Computed density, bulk modulus and volume per atom across crystals that contain potassium

Calculated with PET-MAD-S 1.6 in UPET 0.3.1, the density, bulk modulus and volume per atom of 12 crystals that contain potassium are collected in the table below. No calculation enters the mean atomic mass, which the formula alone fixes.

| crystal | structure | density (g/cm³) | mean atomic mass (u) | bulk modulus (GPa) | volume per atom (Å³) |
|---|---|---|---|---|---|
| KPbIBrCl | Pmmm | 3.9 | 97.71 | 20 | 42.1 |
| KNa2S3 | Amm2 | 2.0 | 30.21 | 25 | 25.1 |
| RbK3Bi8 | P-4m2 | 7.2 | 156.22 | 31 | 36.3 |
| CsK3Ag2BiSb | Pm | 4.5 | 99.59 | 17 | 37.1 |
| KNa3Al2In2 | P-4m2 | 3.3 | 48.96 | 27 | 24.3 |
| KAgGeS3 | P2_1 | 3.4 | 52.63 | 23 | 25.5 |
| Rb3KBi8 | P-4m2 | 7.4 | 163.95 | 29 | 36.9 |
| KGeI3 | cubic perovskite | 4.0 | 98.49 | 19 | 41.0 |
| KCuAgI3 | Pmm2 | 4.9 | 98.54 | 24 | 33.6 |
| Rb2KBi | F-43m | 4.1 | 104.75 | 12 | 42.8 |
| K5Sr2Sb3 | I4/mmm | 2.9 | 73.60 | 18 | 41.9 |
| K2Cd2SbP | P3m1 | 3.6 | 75.96 | 22 | 34.8 |

Of all entries, RbK3Bi8 reaches the highest bulk modulus (31 GPa) and Rb2KBi the lowest (12 GPa). Crystals with a larger volume per atom mostly have a lower bulk modulus. Rb3KBi8 and KAgGeS3 run against this tendency: Rb3KBi8 has the larger volume per atom (36.9 Å³ against 25.5 Å³), yet its bulk modulus is higher, 29 GPa against 23 GPa. KPbIBrCl and CsK3Ag2BiSb form a further exception. The volume per atom of KPbIBrCl, 42.1 Å³, is larger than the 37.1 Å³ of CsK3Ag2BiSb, but its bulk modulus, 20 GPa, is higher than the 17 GPa of CsK3Ag2BiSb.